Table of Fermi velocity and density of states near the Fermi level for crystals that contain nitrogen

In the table I have put together the Fermi velocity and density of states near the Fermi level of 7 crystals that contain nitrogen. I calculated every value myself in ABINIT 10.8.3 at the LDA level. The atomic positions and cell shapes come from a relaxation that I had done before with rev-vdW-DF2.

| crystal | mean Fermi velocity (×10⁵ m/s) | DOS within 0.2 eV of the Fermi level (states/eV per atom) |
|---|---|---|
| AlTlPN (P3m1) | 5.092 | 0.5 |
| BSbN2 (P-6m2) | 5.431 | 0.5 |
| ZnSiN2 (P-6m2) | 3.446 | 0.4 |
| ZnGeN2 (P-6m2) | 3.097 | 0.4 |
| BSbN2 (R3m) | 4.800 | 0.2 |
| AlSbPN (P3m1) | 5.395 | 0.2 |
| GaBPN (P3m1) | 11.866 | 0.2 |

I could not find any clear relation between the density of states near the Fermi level and the Fermi velocity in this table. Averaged over the 3 crystals that contain phosphorus, the Fermi velocity is 7.451 ×10⁵ m/s. For the remaining crystals the average is 4.194 ×10⁵ m/s. Of all the crystals in the table, GaBPN has the highest Fermi velocity (11.866 ×10⁵ m/s) and ZnGeN2 the lowest (3.097 ×10⁵ m/s).